## Point defects in crystals that contain phosphorus compared by maximum shift of a host atom and defect formation energy

For 12 point defects in crystals that contain phosphorus, the maximum shift of a host atom and defect formation energy shown below come from calculations with PET-OMat-S, run in UPET 0.3.1.

| crystal | crystal structure | defect | max. shift of a host atom (Å) | defect formation energy (eV) |
|---|---|---|---|---|
| Al4Sb3P | P-42m | Sb interstitial, −1% biaxial strain in the (001) plane, cell of 33 atoms | 1.28 | 2.995 |
| Al3GaSbAs2P | Amm2 | Al vacancy (next to 2 As, 1 P and 1 Sb), cell of 31 atoms | 0.86 | 2.762 |
| Al6InAs2P5 | Imm2 | P vacancy (site 1 of 5), cell of 27 atoms | 0.63 | 3.840 |
| Al3GaAsP3 | Cm | Al vacancy (next to 2 As and 2 P), −1% biaxial strain in the (001) plane, cell of 31 atoms | 0.51 | 4.041 |
| BeGeAsP | R3m | As vacancy, cell of 27 atoms | 0.39 | 1.363 |
| ZnGeAsP | R3m | P vacancy, cell of 27 atoms | 0.31 | 1.229 |
| Al5GaAs2P4 | Cm | As vacancy (next to 2 Al and 2 Ga), cell of 35 atoms | 0.29 | 3.253 |
| HgSnPN | P3m1 | Sn-on-Hg antisite, cell of 36 atoms | 0.21 | -1.548 |
| AlInAsP | P3m1 | Al-on-P antisite (next to 3 Al and 1 In), cell of 36 atoms | 0.18 | 3.034 |
| Cu3PS4 | Pmn2_1 | Cu-on-P antisite, cell of 32 atoms | 0.14 | 1.150 |
| Al3As2P | P3m1 | P-on-Al antisite (next to 3 As and 1 P), +1.2% biaxial strain in the (0001) plane, cell of 24 atoms | 0.07 | 2.502 |
| ScP | rock salt | Sc vacancy, cell of 31 atoms | 0.03 | 6.096 |

Looking at maximum shift of a host atom alone, the Sb interstitial in Al4Sb3P leads with 1.28 Å, and the Sc vacancy in ScP trails with 0.03 Å. In this table, defect formation energy and maximum shift of a host atom show no clear relation to each other. Each defect is neutral, and its energy assumes that atoms are exchanged with the pure elements.